Effective electron mass and band gap of crystals that contain germanium, calculated values

The following table holds 9 crystals that contain germanium together with their effective electron mass and band gap, all calculated by me with LDA in SIESTA 5.4.2. The structures used here had already been relaxed with PBEsol.

| crystal | structure | electron mass (mₑ) | band gap (eV) |
|---|---|---|---|
| Al2SiGeO7 | Cm | 0.45 | 3.5 |
| MgZnGe2O6 | C2/c | 0.31 | 2.4 |
| ZrGePb2O6 | Amm2 | 0.70 | 2.3 |
| Sr2ZrGeO6 | Amm2 | 0.35 | 2.1 |
| SiGe5N8 | R-3m | 0.40 | 2.0 |
| HfGe2SnO8 | P2/m | 0.25 | 1.1 |
| ZrGeO4 | P-4m2 | 0.25 | 0.9 |
| Ge2TeS | Cm | 0.18 | 0.5 |
| Si7Ge3 | R3m | 0.29 | 0.3 |

Crystals with a larger effective electron mass mostly have a larger band gap as well. Not every pair follows this. For SiGe5N8 the effective electron mass is 0.40 mₑ and for MgZnGe2O6 it is 0.31 mₑ, so SiGe5N8 has the larger effective electron mass, yet the band gap of SiGe5N8, 2.0 eV, is smaller than that of MgZnGe2O6, 2.4 eV.